## Crystals that contain fluorine: calculated band gaps

Below are 17 crystals that contain fluorine. Their band gaps come from LAK calculations carried out in VASP. The structures used here had first been relaxed with r2SCAN. The formula alone fixes the mean atomic mass, so this column is not a calculated result.

```
crystal             structure  band gap (eV)  mean atomic mass (u)
K2PbClF6                Fm-3m            0.0                  43.5
CuF               zinc blende            0.0                  41.3
K2PbBrF6                Fm-3m            0.0                  47.9
Sr2Ti2P2OF2            I4/mmm            0.0                  43.0
Na2LiF6                  P321            0.0                  18.5
CuF                    I4/mmm            0.0                  41.3
VCuI2F                   P2/m            0.4                  77.5
MnNF                   Pmn2_1            0.6                  29.3
NaVMnF6                P4_2nm            0.9                  27.0
K3MoF6                  Fm-3m            2.1                  32.7
KNiF3        cubic perovskite            3.6                  31.0
KTiTlF6                  P3m1            4.0                  45.0
TiTl2F6                 P-3m1            4.2                  63.4
CsK3P2O6F2             Pmn2_1            4.9                  31.9
Cs2PO3F                  Pnma            5.1                  52.0
K2PO3F                   Pnma            5.1                  25.2
NaGaF4                   Cmcm            5.9                  28.1
```

Sorting the crystals by mean atomic mass gives no clear pattern in their band gap. Averaged over the 3 crystals that contain copper, the band gap is 0.1 eV. For the remaining crystals the mean is 2.6 eV.